The table lists the degree of spin polarisation near the Fermi level and density of states near the Fermi level of 7 crystals that contain iron, calculated with LDA in FLEUR. These calculations start from structures that had already been relaxed with PBEsol. Mean atomic masses are taken from the chemical formula rather than from the calculations.

```
crystal,structure,degree of spin polarisation (%),mean atomic mass (u),DOS within 0.2 eV of the Fermi level (states/eV per atom)
VCdFe2,Heusler,69.0,68.8,0.9
MnFe3,P4/mmm,40.1,55.6,1.2
Fe6NiPt,P4/mmm,38.4,73.6,1.3
Fe2CoPd2,I4mm,37.7,76.7,0.8
Fe2Co5Pd3,P3m1,35.8,72.6,1.4
Fe3Ni,Cu3Au type,31.1,56.6,1.7
MnFePt,P3m1,8.3,102.0,1.6
```

Where the density of states near the Fermi level is higher, the degree of spin polarisation near the Fermi level is usually lower, although the relation is not strict. MnFe3 and Fe2CoPd2 run against this trend. The density of states near the Fermi level of MnFe3 is higher (1.2 states/eV per atom versus 0.8 states/eV per atom), while its degree of spin polarisation near the Fermi level is higher (40.1 % versus 37.7 %). The highest degree of spin polarisation near the Fermi level here belongs to VCdFe2 (69.0 %), and the lowest to MnFePt (8.3 %).